Crystals of space group I4/mmm that contain ruthenium and their calculated basal-plane product of resistivity and mean free path, c-axis Drude plasma energy and formation energy

The following table gives the calculated basal-plane product of resistivity and mean free path, c-axis Drude plasma energy and formation energy for each of 13 crystals of space group I4/mmm that contain ruthenium. All values were obtained with PBEsol in VASP.

\begin{tabular}{lrrr}
\hline
crystal & basal-plane product of resistivity and mean free path (×10⁻¹⁶ Ω m²) & c-axis Drude plasma energy (eV) & formation energy (eV/atom) \\
\hline
LaRu2Ge2 & 25.1 & 5.51 & -0.68 \\
BaRu2P2 & 21.0 & 2.89 & -0.98 \\
CaRu2P2 & 20.3 & 4.84 & -0.97 \\
YRu2Si2 & 15.7 & 5.58 & -0.93 \\
Ti3Ru2 & 10.1 & 1.89 & -0.63 \\
Ta2AgRu & 8.4 & 5.57 & 0.08 \\
Ta2CuRu & 8.1 & 5.51 & -0.06 \\
Nb2Ru & 7.7 & 5.30 & -0.18 \\
TaAl2Ru & 7.3 & 6.12 & -0.18 \\
Ta2AlRu & 6.9 & 5.30 & -0.18 \\
Ta2PtRu & 6.7 & 4.94 & -0.48 \\
TiRu3 & 5.9 & 5.88 & -0.15 \\
NiRu2 & 4.1 & 5.40 & 0.13 \\
\hline
\end{tabular}

The highest formation energy in the table belongs to NiRu2 (0.13 eV/atom), the lowest to BaRu2P2 (-0.98 eV/atom). The formation energy and the basal-plane product of resistivity and mean free path tend to move in opposite directions: where the formation energy is higher, the basal-plane product of resistivity and mean free path is mostly smaller. One exception is Ta2AgRu. Its formation energy of 0.08 eV/atom exceeds the -0.48 eV/atom of Ta2PtRu, while its basal-plane product of resistivity and mean free path, at 8.4 ×10⁻¹⁶ Ω m², is larger than that of Ta2PtRu, at 6.7 ×10⁻¹⁶ Ω m². Ta2CuRu and Ta2AlRu provide another counterexample. With -0.06 eV/atom against -0.18 eV/atom, Ta2CuRu has the higher formation energy of the two, but its basal-plane product of resistivity and mean free path, 8.1 ×10⁻¹⁶ Ω m², is larger than the value of 6.9 ×10⁻¹⁶ Ω m² for Ta2AlRu. The mean formation energy is -0.16 eV/atom among the 5 crystals that contain tantalum and -0.55 eV/atom among the rest.